**Calculated formation energy and lattice parameter a for crystals of space group I4_1/a**

The table lists the formation energy and lattice parameter a of 7 crystals of space group I4_1/a, calculated with MACE-MPA-0+D3(BJ) in MACE. Unlike the other columns, the mean atomic mass follows from the formula rather than from the calculations.

```
crystal  formation energy (eV/atom)   a (Å)  mean atomic mass (u)
ZrGeO4                      -2.7747  4.9155                    38
HfSnO4                      -2.7836  5.0995                    60
SiGeS4                      -0.5405  4.8392                    38
HfGeO4                      -2.8660  4.8859                    53
ZrHfO4                      -3.6609  5.0926                    56
ZrTiO4                      -3.3923  4.9889                    34
ZrSiO4                      -3.2936  4.7635                    31
```

In general, where the lattice parameter a is larger, the mean atomic mass is higher too. Compare ZrTiO4 and HfGeO4. The lattice parameter a of ZrTiO4 is larger, 4.9889 Å against 4.8859 Å, yet its mean atomic mass of 34 u is lower than the 53 u of HfGeO4. At 5.0995 Å, the lattice parameter a of HfSnO4 is the largest in the set. ZrSiO4 has the smallest, 4.7635 Å. The mean lattice parameter a is 5.0260 Å over the 3 crystals that contain hafnium and 4.8768 Å over the others.